For 7 crystals that contain aluminium, the following table gives the Young's modulus, minimum optical phonon frequency and Debye temperature as calculated with PET-MAD-S 1.6 in UPET. The mean atomic mass is not a result of the calculations. It follows directly from the formula.

```
crystal,structure,mean atomic mass (u),Young's modulus (GPa),min. optical phonon at Γ (cm⁻¹),elastic Debye temperature (K)
Al3S4,Fd-3m,29.9,92.6,141,455
Al3As2P,P3m1,43.6,104.9,69,422
AlInBAs3,Cm,62.9,116.0,77,366
Zr10AlGaPb6,P-31m,125.1,145.2,52,295
TiTaAl6,Cmmm,48.8,228.4,136,570
Al2CuRu,Cmmm,54.6,247.4,104,531
AlGaMo6,Pm-3,84.1,293.6,141,479
```

As a rule of thumb, the minimum optical phonon frequency tends to be higher where the Debye temperature is higher. There are exceptions. Not all crystals follow this pattern. The Debye temperature is higher for Al2CuRu (531 K) than for Al3S4 (455 K), whereas the minimum optical phonon frequency of Al2CuRu (104 cm⁻¹) is lower than that of Al3S4 (141 cm⁻¹).